The table covers 13 crystals that contain selenium. Their band gap, density, formation energy and mean nearest-neighbour distance were not measured but calculated, using PBEsol as implemented in VASP 6.6.1.

```
crystal	structure	band gap (eV)	density (g/cm³)	formation energy (eV/atom)	mean nearest-neighbour distance (Å)
SnPb4Se5	R-3m	0.00	7.96	-0.52	3.0286
InBiSe2	R-3m	0.00	7.30	-0.38	2.9926
ZrHfSe4	P-4m2	0.16	7.02	-1.07	2.6602
Zn2SnTeSe2	P-3m1	0.00	6.66	-0.34	2.7559
Cu3Ag2Se4	P-43m	0.00	6.34	0.03	2.4824
Ba3CaRu2Se9	P-3m1	0.00	5.82	-0.94	2.6623
BaHfSe2	R3m	0.00	5.82	-0.94	2.6742
Zn3Cd3Te2Se3S	Cm	0.82	5.54	-0.53	2.4877
CdCu2SiSe4	I-4	0.43	5.48	-0.35	2.3785
Sc2GaInSe6	P-6m2	0.00	4.93	-0.90	2.6182
Ge2SeS3	R-3m	0.00	4.43	-0.22	2.4433
Mg4Ga2Ag2Se3S5	P1	1.80	3.83	-0.91	2.3707
Mg6TeSe2S3	Cm	1.92	2.89	-1.23	2.4947
```

A higher density tended to go with a larger mean nearest-neighbour distance in this table. CdCu2SiSe4 and Mg6TeSe2S3 did not fit this. The density of CdCu2SiSe4 was higher (5.48 g/cm³ against 2.89 g/cm³), but its mean nearest-neighbour distance, 2.3785 Å, was smaller than the 2.4947 Å of Mg6TeSe2S3. Likewise, Cu3Ag2Se4 had a higher density than Sc2GaInSe6, 6.34 g/cm³ compared with 4.93 g/cm³. Its mean nearest-neighbour distance, at 2.4824 Å, was nevertheless smaller than the 2.6182 Å recorded for Sc2GaInSe6. The mean nearest-neighbour distance ranged from 2.3707 Å for Mg4Ga2Ag2Se3S5 to 3.0286 Å for SnPb4Se5.